# A table of net spin moments per atom for crystals that contain boron

Here we summarize PBE calculations in CP2K 2026.2 of the net spin moments per atom for 16 crystals that contain boron. Structure relaxation had been done separately, with PBEsol. The mean atomic mass is not a result of the calculations. It follows directly from the formula.

```
crystal	structure	mean atomic mass (u)	net moment per atom (μB)
Fe3CoB2	Fmm2	41.35	1.100
FeCoB	Fmmm	41.86	1.007
MnCrFe8Si2B4	I4/m	40.82	1.001
Fe4B3	C2/c	36.54	0.958
CrFe4SiB2	I4/mcm	40.64	0.881
MnFeB2	P2_1/m	33.10	0.806
Co2B	I4/mcm	42.89	0.713
FeB	Cmcm	33.33	0.678
TaMnB2	Amm2	64.38	0.471
Fe3PtB4	Imm2	50.73	0.462
Fe3NiB4	Imm2	33.68	0.451
TaFe2B4	Immm	47.98	0.294
Co4B3	C2/c	38.31	0.201
Fe2WB4	Immm	48.40	0.201
FeNi3B4	Cm	34.40	0.080
CeB3C3	R3m	29.80	0.000
```

The net spin moment per atom spans from 0.000 μB for CeB3C3 to 1.100 μB for Fe3CoB2. We see no clear trend linking the net spin moment per atom to the mean atomic mass in this set.